**Minimum direct gaps in a set of crystals that contain silicon**

For 8 crystals that contain silicon, the minimum direct gaps were calculated with PBEsol, using SIESTA 5.4.2, and the results are collected in the following table. Structural relaxation was carried out beforehand, with HSE06. Unlike the other columns, the mean atomic mass is not calculated but taken from the formula.

```
crystal     structure  minimum direct gap (eV)  mean atomic mass (u)
ZnAg2SiTe4        I-4                    0.717                102.45
HfSiO4       I4_1/amd                    5.620                 45.10
Si3Sn3N8           C2                    1.581                 39.46
CdAg2SiTe4      I-42m                    0.301                108.33
Hf3Si3N8           C2                    1.758                 52.27
Si3GeC2        Cmc2_1                    1.396                 30.15
MgAg2SiTe4        I-4                    0.970                 97.32
ZrTi2SiO8        Cmmm                    1.829                 28.59
```

The minimum direct gap is largest for HfSiO4, at 5.620 eV, and smallest for CdAg2SiTe4, at 0.301 eV. As the mean atomic mass increases, the minimum direct gap mostly decreases. An exception is HfSiO4. Its mean atomic mass of 45.10 u exceeds the 30.15 u of Si3GeC2, but its minimum direct gap, 5.620 eV, is larger than that of Si3GeC2, 1.396 eV. For the 3 crystals that contain tellurium, the minimum direct gap averages 0.663 eV, against 2.437 eV for the other crystals.

Calculations of this kind do not show whether all of these crystals can be made, and some of them exist only on paper.